# Data brief: density and volume per atom of elemental crystals

Below are 12 elemental crystals with their density and volume per atom. All values were calculated with PBE0 using VASP 6.6.1.

```
crystal     density (g/cm³)  volume per atom (Å³)
Pd (bcc)               11.9                  14.9
Na (hcp)                1.0                  37.8
In (hcp)                7.2                  26.5
Sb (bcc)                8.1                  25.1
B (Pm-3m)               2.7                   6.6
Ti (fcc)                4.6                  17.1
Sb (Pm-3m)              7.3                  27.8
Sb (hcp)                8.0                  25.4
Hf (fcc)               13.3                  22.3
Cs (bcc)                1.8                 122.5
Si (P-1)                3.3                  14.3
B (P4/mmm)              2.1                   8.6
```

In this table the density and the volume per atom show no clear relation. To obtain density in g/cm³, divide the mean atomic mass (u) by the volume per atom (Å³) and multiply by 1.6605. The volume per atom of Cs is the largest in the table, at 122.5 Å³, and that of B (Pm-3m) the smallest, at 6.6 Å³.